# Exercise: minimum direct gap and effective electron mass for crystals that contain oxygen

We look at 9 crystals that contain oxygen. The table gives their minimum direct gap and effective electron mass. The values were calculated in VASP 6.6.1 with LDA. The crystal structures were relaxed beforehand with r2SCAN.

| crystal | structure | minimum direct gap (eV) | electron mass (mₑ) |
|---|---|---|---|
| CaInAsO | P6_3mc | 0.696 | 0.1 |
| CaMg2ZnCd2O6 | Cm | 1.253 | 0.2 |
| BaSrTi2O6 | Fm-3m | 1.702 | 0.6 |
| Cd2SiGeO6 | R3 | 2.185 | 0.2 |
| ScIn3O6 | R3 | 2.242 | 0.3 |
| WSnO5 | I4mm | 2.259 | 1.4 |
| ZrSnPb2O6 | P4/mmm | 2.377 | 0.3 |
| SiGeO4 | P2 | 4.298 | 0.5 |
| MgHfO3 | R-3 | 4.934 | 2.0 |

Of all the crystals, MgHfO3 has the largest minimum direct gap. It is 4.934 eV. At the other end stands CaInAsO, with 0.696 eV. As a rule, the effective electron mass is larger in the crystals whose minimum direct gap is larger. The rule is not strict. Not every pair follows the trend. Take ZrSnPb2O6 and BaSrTi2O6, with a minimum direct gap of 2.377 eV and 1.702 eV. The effective electron mass values are 0.3 mₑ and 0.6 mₑ. So the effective electron mass of ZrSnPb2O6 is smaller, against the trend. SiGeO4 and WSnO5 give a second exception. SiGeO4 has the larger minimum direct gap, 4.298 eV against 2.259 eV. Yet its effective electron mass is smaller, at 0.5 mₑ against 1.4 mₑ for WSnO5. Compare ScIn3O6 with WSnO5. The minimum direct gap is almost equal, 2.242 eV and 2.259 eV. But the effective electron mass is 0.3 mₑ for ScIn3O6 and 1.4 mₑ for WSnO5.